**Table of band gap and ionisation energy for films that contain scandium**

The table below lists the band gap and ionisation energy of 11 films that contain scandium, as calculated with PBE in the unnamed code.

| crystal | crystal structure | film | band gap (eV) | ionisation energy (eV) |
|---|---|---|---|---|
| Sc2InN3(10-10) | P-3m1 | 11.1 Å | 0.312 | 3.7 |
| ScAlIn2N4(010) | Cm | 6.9 Å | 1.244 | 4.9 |
| Na3ScCl6(010) | P2_1/c | 3.6 Å | 2.275 | 6.7 |
| CuScO2(11-20) | P6_3/mmc | 8.1 Å | 2.171 | 4.2 |
| YSc4N5(100) | C2/m | 18.8 Å | 0.303 | 3.8 |
| Sc3GaN4(100) | I4/mmm | 6.7 Å | 1.050 | 3.9 |
| YScAlInN4(010) | Cm | 7.0 Å | 1.443 | 4.2 |
| Sc2TaNbO8(010) | Cmmm | 6.9 Å | 3.033 | 7.0 |
| ScAlGaN3(010) | C2/c | 9.3 Å | 1.484 | 4.2 |
| Y2ScInN4(100) | I4/mmm | 11.9 Å | 0.342 | 3.5 |
| Sc3Al2N5(001) | – | 11 Å, Al at the surface | 0.334 | 5.3 |

The largest band gap is found for Sc2TaNbO8(010) and the smallest for YSc4N5(100). In general, a higher ionisation energy goes together with a larger band gap. An exception is Sc3Al2N5(001). Its ionisation energy of 5.3 eV exceeds the 4.2 eV of CuScO2(11-20), but its band gap, 0.334 eV, is smaller than that of CuScO2(11-20), 2.171 eV. Comparing ScAlIn2N4(010) with ScAlGaN3(010) yields one more exception: the ionisation energy is higher for ScAlIn2N4(010) (4.9 eV) than for ScAlGaN3(010) (4.2 eV), but the band gap of ScAlIn2N4(010) (1.244 eV) is smaller than that of ScAlGaN3(010) (1.484 eV). Averaged over the 8 crystals that contain nitrogen, the band gap is 0.814 eV. For the remaining crystals the mean is 2.493 eV.